## Results for crystals of space group P1: band gap and effective hole mass

Below are 8 crystals of space group P1. Their band gap and effective hole mass come from LAK calculations run in VASP. The crystal structures were relaxed beforehand with r2SCAN, a different method from the one used for these values. The column for mean atomic mass is taken from the formula alone.

```
crystal       band gap (eV)  hole mass (mₑ)  mean atomic mass (u)
ZrHf3Se8              1.185            0.32                   105
Zr3HfSe8              1.090            0.34                    90
Sc3Al2InN6            2.079            0.65                    32
Cd4Si3GeN8            2.122            1.10                    45
MgZn3Cl8              5.125            1.45                    42
PbBiSbS3O3            0.891            1.53                    76
Mg4Si3GeN8            4.783            1.61                    23
Pb2BiSb3S6O6          0.941            1.63                    71
```

As a tendency, the crystals with the larger band gaps are those with the lower mean atomic masses, with some exceptions. Compare ZrHf3Se8 and PbBiSbS3O3: the band gap is 1.185 eV for ZrHf3Se8 and 0.891 eV for PbBiSbS3O3, while the mean atomic mass is 105 u and 76 u. So here the larger band gap goes with the higher mean atomic mass. The largest band gap in the set belongs to MgZn3Cl8 at 5.125 eV, the smallest to PbBiSbS3O3 at 0.891 eV.